### Minimum direct gap and ionisation energy across a set of films that contain silicon

Listed below are minimum direct gap and ionisation energy of 16 films that contain silicon. Every value was calculated with HSE06@PBE using GPAW 26.7.0. All structures come from an earlier relaxation with PBEsol, a different method.

```
crystal         crystal structure              film  minimum direct gap (eV)  ionisation energy (eV)
ZrSiC2(11-20)              P6_3mc             5.0 Å                     0.82                     4.1
Si2Ge3Sn(010)                Imm2  18.2 Å, H-capped                     1.04                     4.4
SiGe2Sn(110)                I-42d   6.2 Å, H-capped                     2.03                     5.0
Si3Sn(11-20)                  R3m   6.0 Å, H-capped                     2.08                     5.2
ZnSiN2(11-20)                 R3m             4.6 Å                     2.70                     6.6
Si3Ge(100)                 Pmn2_1   3.9 Å, H-capped                     2.83                     5.4
ZrSiO4(110)                 F-43m            11.7 Å                     2.98                     6.8
ZnSiS3(010)                    Cc            22.2 Å                     3.13                     6.7
Si3N4(0001)                P6_3/m             7.3 Å                     3.35                     6.7
MgSiN2(110)                 I-42d            14.7 Å                     4.25                     6.2
Ga2SiGeO7(010)                 Cm            12.4 Å                     4.67                     9.0
SiGeO4(100)                  Cmmm             6.1 Å                     5.18                     9.6
SiO2(001)                P4_32_12             5.3 Å                     5.31                     9.0
Li4SiGeO6(010)                 Cm             4.7 Å                     5.78                     7.2
Y2Si2O7(010)               P2_1/c            16.2 Å                     5.97                     7.9
Cs2SiF6(110)                Fm-3m             9.4 Å                     8.54                     9.7
```

A tendency is clear: where the ionisation energy is higher, the minimum direct gap is mostly larger too. ZrSiO4(110) runs against this: its ionisation energy is higher than that of MgSiN2(110) (6.8 eV against 6.2 eV), yet its minimum direct gap, 2.98 eV, is smaller than the 4.25 eV of MgSiN2(110). On average, the minimum direct gap is 1.72 eV for the 3 crystals that contain tin and 4.27 eV for the others.